Calculated volume per atom and density across crystals of four elements

The table lists the volume per atom and density of 9 crystals of four elements, which we calculate with PBEsol+D3(BJ) in SIESTA 5.4.2.

| crystal | structure | volume per atom (Å³) | density (g/cm³) |
|---|---|---|---|
| Ga4SbAsP2 | Cm | 22.445 | 4.97 |
| SrBiS2F | P4/nmm | 21.877 | 5.76 |
| NaCdHBr2 | Pmmm | 21.110 | 4.66 |
| Cs2InTlF6 | Fm-3m | 20.324 | 5.71 |
| BaAlSiH | P3m1 | 19.628 | 4.09 |
| AlGa6As5N2 | Cm | 18.614 | 5.40 |
| AlGa2InS6 | R3 | 18.540 | 4.24 |
| MgAl2SiO6 | P-3m1 | 9.724 | 3.46 |
| MgCdH4O4 | C2/m | 8.388 | 4.05 |

At 5.76 g/cm³, the density of SrBiS2F exceeds that of every other crystal here, and at 3.46 g/cm³, the density of MgAl2SiO6 falls below all the rest. Crystals with a higher density mostly have a larger volume per atom as well.

An exception is Cs2InTlF6, whose density of 5.71 g/cm³ is higher than that of Ga4SbAsP2 (4.97 g/cm³), while its volume per atom, 20.324 Å³, is smaller than that of Ga4SbAsP2, 22.445 Å³. The study obtains each density as mean atomic mass over volume per atom, taking the mass in u and the volume in Å³ and converting to g/cm³ with a factor of 1.6605. The 4 crystals that contain aluminium have a mean density of 4.30 g/cm³, the others one of 5.03 g/cm³.